The table below holds mean nearest-neighbour distance, maximum zone-centre phonon frequency without LO shift, Young's modulus and bulk modulus for 13 crystals that contain iron. All values were calculated with MACE-MPA-0 using MACE.

| crystal | structure | mean nearest-neighbour distance (Å) | max. phonon at Γ, no LO shift (cm⁻¹) | Young's modulus (GPa) | bulk modulus (GPa) |
|---|---|---|---|---|---|
| TiFe3B4 | Pm | 1.967 | 727.2 | 345.2 | 221 |
| MnGa2FeF10 | C2/m | 1.924 | 596.6 | 101.0 | 85 |
| Ga3Fe3N4Cl4 | Imm2 | 2.077 | 580.5 | 58.9 | 81 |
| Fe3CoB2 | Fmm2 | 2.138 | 526.9 | 374.9 | 233 |
| TiFe3N | Pm-3m | 2.043 | 493.7 | 218.8 | 207 |
| InFe5 | Cmmm | 2.489 | 280.4 | 174.9 | 151 |
| MnFe2Ni | P4/mmm | 2.485 | 263.7 | 234.2 | 158 |
| ZnFe6Ge | P2/m | 2.486 | 262.5 | 126.1 | 148 |
| Fe3Cu5 | Pmm2 | 2.530 | 238.8 | 128.7 | 135 |
| InFe2Co4Sb | R-3m | 2.549 | 229.3 | 156.1 | 181 |
| Fe2Ni3Pt3 | Pmmm | 2.602 | 227.4 | 239.9 | 213 |
| FeCoPt | Imm2 | 2.599 | 196.9 | 211.6 | 202 |
| FeAu7 | Fm-3m | 2.920 | 140.2 | 56.7 | 124 |

Crystals with a higher maximum zone-centre phonon frequency without LO shift mostly have a smaller mean nearest-neighbour distance. Exception: TiFe3B4 has the higher maximum zone-centre phonon frequency without LO shift (727.2 cm⁻¹ vs 596.6 cm⁻¹ for MnGa2FeF10), but its mean nearest-neighbour distance is larger (1.967 Å vs 1.924 Å).